## Lattice parameter a and minimum direct gap of crystals of space group P2/m that contain nitrogen from calculation

I ran LDA calculations in CP2K for 8 crystals of space group P2/m that contain nitrogen, and the table gives the lattice parameter a and minimum direct gap that came out of them. The mean atomic mass is given by the formula and does not depend on the calculations.

```
crystal      a (Å)  minimum direct gap (eV)  mean atomic mass (u)
ScAl2InN4   5.2013                     1.84                  33.7
Sc2GaInN4   5.3310                     1.82                  41.3
Sc2AlGa3N6  5.1932                     1.49                  34.2
Y2AlInN4    5.4798                     1.48                  47.0
Sc2AlInN4   5.3020                     1.42                  36.0
Y2AlGaN4    5.3856                     0.95                  41.3
ScGa2InN4   5.3253                     0.86                  44.4
Y2ScInN4    5.6934                     0.63                  49.2
```

I find the largest lattice parameter a for Y2ScInN4, 5.6934 Å, and the smallest for Sc2AlGa3N6, 5.1932 Å. As a tendency, the lattice parameter a and the mean atomic mass rise together in this table. The tendency does not hold for Y2AlGaN4 and ScGa2InN4. The lattice parameter a of Y2AlGaN4 is 5.3856 Å and that of ScGa2InN4 is 5.3253 Å, but the mean atomic mass of Y2AlGaN4, 41.3 u, is lower than the 44.4 u of ScGa2InN4. If I take the 3 crystals that contain yttrium, their lattice parameters a average 5.5196 Å. For the rest of the table the average is 5.2706 Å.

Keep in mind that some of these crystals exist only on paper, and that these calculations do not show whether all of them can be made.